# Computed density and minimum optical phonon frequency for a set of crystals that contain yttrium

Calculated values of density and minimum optical phonon frequency are reported here for 11 crystals that contain yttrium. They were obtained with the unnamed plane-wave code at the r2SCAN level.

```
crystal,structure,density (g/cm³),min. optical phonon at Γ (cm⁻¹)
Li3Y,Fm-3m,1.9,226.9
YVO4,I4_1/amd,4.2,92.4
YSc3InN5,I4mm,5.5,103.5
LuYV2O8,I-4,5.9,128.5
Y2ScInN4,R-3m,6.1,95.0
YGaN2,P4/mmm,6.2,-282.5
YIn3,Cu3Au type,7.3,91.4
Y4Bi3Sb,Pm-3m,7.4,52.4
YTlO3,R32,7.8,103.1
YTaC2,R-3m,9.3,127.6
YPtSb,half-Heusler,9.4,124.8
```

Within this set, the minimum optical phonon frequency shows no systematic dependence on the density. The values of density span the interval between 1.9 g/cm³, for Li3Y, and 9.4 g/cm³, for YPtSb. With a density of 6.1 g/cm³ for Y2ScInN4 and 6.2 g/cm³ for YGaN2, the two crystals are almost equal in this respect, but the minimum optical phonon frequency is 95.0 cm⁻¹ for Y2ScInN4 and -282.5 cm⁻¹ for YGaN2.

Any negative phonon frequency in the table should be read as an imaginary one, indicating that the structure is not stable as given.